The following table holds effective hole mass and band gap of 9 crystals that contain nitrogen, as computed with LDA in GPAW 26.7.0. We take structures that were relaxed beforehand with rev-vdW-DF2, not with the method of these calculations. The column of mean atomic mass comes from the chemical formula alone. Whether each of these crystals can actually be made does not follow from the calculations, and some are known only on paper.

| crystal | hole mass (mₑ) | band gap (eV) | mean atomic mass (u) |
|---|---|---|---|
| Ga2InN3 (P6_3/mcm) | 3.87 | 0.70 | 49 |
| Al2B2AsN3 (Pmm2) | 0.65 | 1.03 | 24 |
| AlGaB2N4 (P-6m2) | 0.53 | 1.44 | 22 |
| GaInBN3 (P6_3/m) | 1.37 | 1.46 | 40 |
| MoSiN2Cl4 (Amm2) | 1.15 | 1.58 | 37 |
| GaIn2B3N6 (P-6) | 1.24 | 1.80 | 35 |
| InB2N3 (P6_3/mcm) | 1.04 | 2.25 | 30 |
| B5SbN6 (Cm) | 1.26 | 2.79 | 22 |
| BN (Fmm2) | 0.91 | 3.22 | 12 |

We see a general tendency for a larger effective hole mass to go with a higher mean atomic mass. Not every pair follows the pattern. For B5SbN6 and InB2N3, the effective hole masses are 1.26 mₑ and 1.04 mₑ, so B5SbN6 has the larger effective hole mass, yet the mean atomic masses are 22 u and 30 u, and the mean atomic mass of B5SbN6 is the lower one.